**Computed Fermi velocities for crystals that contain palladium**

This table contains Fermi velocities of 9 crystals that contain palladium, computed at the PW91 level with GPAW. The crystal structures had been relaxed beforehand with PBE. The mean atomic mass is not a calculated result. It follows directly from the chemical formula.

| crystal | mean Fermi velocity (×10⁵ m/s) | mean atomic mass (u) |
|---|---|---|
| PdPt2 (CdI2 type) | 3.354 | 165.53 |
| FePd (P4/mmm) | 4.659 | 81.13 |
| CoNi2Pd (P-6m2) | 2.699 | 70.68 |
| AgAuPd2 (C2/m) | 5.294 | 129.42 |
| Fe2CoPd (P-6m2) | 2.267 | 69.26 |
| PdBi (R-3m) | 8.979 | 157.70 |
| CoNiPd (P3m1) | 2.942 | 74.68 |
| CoPdPt (P3m1) | 3.661 | 120.14 |
| AgHgPd2 (C2/m) | 5.998 | 130.32 |

Crystals with a higher Fermi velocity mostly have a higher mean atomic mass as well. Not all crystals follow this pattern. For AgAuPd2, the Fermi velocity is 5.294 ×10⁵ m/s and thus higher than the 3.354 ×10⁵ m/s of PdPt2, while the mean atomic mass of AgAuPd2 (129.42 u) is lower than that of PdPt2 (165.53 u).